Crystals of two elements: minimum direct gaps

Here we list minimum direct gaps for 10 crystals of two elements. The calculations used GFN1-xTB and were run in tblite. The crystal structures were relaxed with PBE before these calculations. The column for mean atomic mass is taken from the formula. No calculation was needed for it.

| crystal | mean atomic mass (u) | minimum direct gap (eV) |
|---|---|---|
| Si3N4 (I-43d) | 20 | 5.10 |
| Si3N4 (P31c) | 20 | 5.18 |
| Si13Ge (R3m) | 31 | 1.07 |
| Si9Ge (R3m) | 33 | 1.09 |
| Si6Ge (R3m) | 34 | 1.03 |
| Si13Ge3 (Pm) | 36 | 0.38 |
| Si7Ge3 (R3m) | 41 | 1.02 |
| Si9Ge5 (R3m) | 44 | 0.85 |
| Si3Ge2 (R3m) | 46 | 1.00 |
| Si7Ge9 (P3m1) | 53 | 0.67 |

In most cases, the mean atomic mass is lower where the minimum direct gap is larger. This is a tendency, not a rule. Compare Si3Ge2 and Si13Ge3. Si3Ge2 has the larger minimum direct gap, 1.00 eV against 0.38 eV. But its mean atomic mass is higher, 46 u against 36 u.